# Calculated densities of states near the Fermi level for crystals that contain ruthenium

Below you'll find densities of states near the Fermi level of 17 crystals that contain ruthenium, as calculated with LAK in VASP. For the structures themselves, a prior relaxation with PBE was used. Keep in mind that the mean atomic mass is simply worked out from the formula.

```
crystal     structure  mean atomic mass (u)  DOS within 0.2 eV of the Fermi level (states/eV per atom)
TaRu2W           Pmmm                141.73                                                      1.019
IrRu2       CdI2 type                131.45                                                      0.920
PtRu4           P-3m1                119.87                                                      0.943
Co3Ir2Ru         P3m1                110.38                                                      0.880
Co3Ru3WMo       P-6m2                 94.97                                                      0.616
Ru2TeC         Pmn2_1                 85.44                                                      0.471
Co3NiRu4       P4/mmm                 79.97                                                      0.764
NiRu             P3m1                 79.88                                                      1.046
NiCuRu           P3m1                 74.44                                                      1.084
CoIrRuSi6        Imm2                 57.86                                                      0.304
Zr2RuN3         P-3m1                 54.26                                                      0.329
Fe2RuBiO6          R3                 51.77                                                      0.468
La2AlRuO6      P4/mmm                 50.19                                                      0.250
CoPdRuSi6        I4mm                 48.33                                                      0.414
BaSrTiRuO6       P4mm                 46.99                                                      0.126
Co2RuSi6        P-3m1                 43.05                                                      0.336
CoNiRuSi6        Imm2                 43.02                                                      0.316
```

Mostly, the crystals with a higher mean atomic mass also show a higher density of states near the Fermi level. Compare Co3Ir2Ru with NiCuRu: Co3Ir2Ru has the higher mean atomic mass, 110.38 u against 74.44 u, while its density of states near the Fermi level of 0.880 states/eV per atom is lower than the 1.084 states/eV per atom of NiCuRu. Another case that goes against the trend is CoIrRuSi6 versus CoPdRuSi6. CoIrRuSi6 has the higher mean atomic mass (57.86 u against 48.33 u), yet its density of states near the Fermi level of 0.304 states/eV per atom is lower than the 0.414 states/eV per atom of CoPdRuSi6. Averaged over the 3 crystals that contain oxygen, the density of states near the Fermi level is 0.281 states/eV per atom, compared with 0.674 states/eV per atom for the rest. NiCuRu has the highest density of states near the Fermi level here (1.084 states/eV per atom), and BaSrTiRuO6 the lowest (0.126 states/eV per atom).